Crystals that contain bromine and their mean nearest-neighbour distance, minimum direct gap and density

We calculated the mean nearest-neighbour distance, minimum direct gap and density of 12 crystals that contain bromine with r2SCAN, using GPAW, and the results are collected in the table. The column for mean atomic mass is determined by the formula alone, not by the calculations.

```
crystal      structure  mean nearest-neighbour distance (Å)  mean atomic mass (u)  minimum direct gap (eV)  density (g/cm³)
H4BrN            P-43m                                 1.27                  16.3                      4.9             2.51
CsBrO3             R3m                                 2.00                  52.2                      4.4             4.28
SrHBr           P4/nmm                                 2.75                  56.2                      4.3             4.29
Ag2IBr          P4/mmm                                 2.96                 105.6                      3.0             6.58
NaAgBr2           R-3m                                 2.93                  72.7                      2.9             4.76
Ca6P3Br2Cl        P31m                                 2.83                  44.1                      2.5             2.46
CsBr2F          P4/mmm                                 2.56                  77.9                      2.2             3.86
Ca6Sb3Br2Cl       P31m                                 2.96                  66.8                      1.9             3.12
Rb2SnBr6         Fm-3m                                 2.88                  85.5                      1.7             4.11
Ag2BrCl           P3m1                                 2.63                  82.8                      1.5             4.79
NaAuBr2           R-3m                                 2.92                  94.9                      1.4             6.21
Cs2InAgBr6       Fm-3m                                 2.96                  96.8                      0.7             4.74
```

There is a tendency here: where the mean atomic mass is higher, the density is mostly higher as well. One exception is CsBr2F compared with SrHBr. Although the mean atomic mass of CsBr2F is higher, at 77.9 u against 56.2 u, its density of 3.86 g/cm³ is lower than the 4.29 g/cm³ of SrHBr. One might expect CsBr2F to be denser than SrHBr, given its heavier atoms. They occupy more space, however (33.5 Å³ per atom compared with 21.8 Å³), and because density is mean atomic mass over volume per atom, that is enough to make CsBr2F the less dense crystal. We see the same kind of departure with Rb2SnBr6 and NaAgBr2. Here the mean atomic mass is higher for Rb2SnBr6 (85.5 u) than for NaAgBr2 (72.7 u), and still the density of Rb2SnBr6 is lower, at 4.11 g/cm³ as opposed to 4.76 g/cm³ for NaAgBr2. That Rb2SnBr6 is less dense than NaAgBr2 despite its heavier atoms follows from the room they take up. The volume per atom is 34.5 Å³ for Rb2SnBr6 and 25.4 Å³ for NaAgBr2, and since density is mean atomic mass divided by volume per atom, this accounts for the difference. Grouping by whether they contain silver, we find a mean density of 5.22 g/cm³ for the 4 that do and 3.85 g/cm³ for those that do not. Of all the crystals listed, Ag2IBr has the highest density (6.58 g/cm³) and Ca6P3Br2Cl the lowest (2.46 g/cm³).